Covered here: 11 films that contain arsenic, each with its minimum direct gap, ionisation energy and electron affinity as calculated by HSE06@PBE in GPAW. Prior to these calculations, PBEsol was used to relax the structures.

```
crystal           crystal structure                    film  minimum direct gap (eV)  ionisation energy (eV)  electron affinity (eV)
Cd2As2O7(110)                  C2/m                   5.5 Å                     3.99                   8.870                    5.04
AlGa2AsP2(11-20)               P3m1                   3.9 Å                     2.73                   6.032                    3.46
AlInAsP(11-20)                  R3m                  12.2 Å                     1.95                   5.488                    3.84
AlInAs2(11-20)                  R3m                   8.3 Å                     1.94                   5.507                    3.73
GaIn3As2P2(010)                  Cm                   8.3 Å                     1.78                   5.462                    3.68
BaZnAsF(100)                 P4/nmm                   8.4 Å                     1.70                   4.014                    2.32
In3AsP2(100)                  I-4m2                   6.3 Å                     1.66                   5.424                    4.38
AlGaInAs3(010)                 Imm2                   6.2 Å                     1.38                   5.356                    4.58
Al4GaAs5(100)                  Imm2                   6.0 Å                     1.13                   5.682                    4.86
NaMgAs(101)                  P4/nmm                  11.2 Å                     1.10                   5.214                    4.15
ZnSnSbAs(110)                     –  9 Å, As at the surface                     1.08                   4.986                    4.26
```

Among all entries, Cd2As2O7(110) shows the largest minimum direct gap (3.99 eV) and ZnSnSbAs(110) the smallest (1.08 eV). Ionisation energy and minimum direct gap tend to rise together here: where the ionisation energy is higher, the minimum direct gap is usually larger too.

For Al4GaAs5(100) (ionisation energy 5.682 eV, minimum direct gap 1.13 eV) and GaIn3As2P2(010) (ionisation energy 5.462 eV, minimum direct gap 1.78 eV), the tendency fails: the higher ionisation energy belongs to Al4GaAs5(100), yet its minimum direct gap is smaller. The comparison of AlGaInAs3(010) with BaZnAsF(100) runs against the tendency too: ionisation energy is 5.356 eV for AlGaInAs3(010) and 4.014 eV for BaZnAsF(100), so AlGaInAs3(010) has the higher ionisation energy, but minimum direct gap is 1.38 eV for AlGaInAs3(010) and 1.70 eV for BaZnAsF(100), which makes it smaller for AlGaInAs3(010).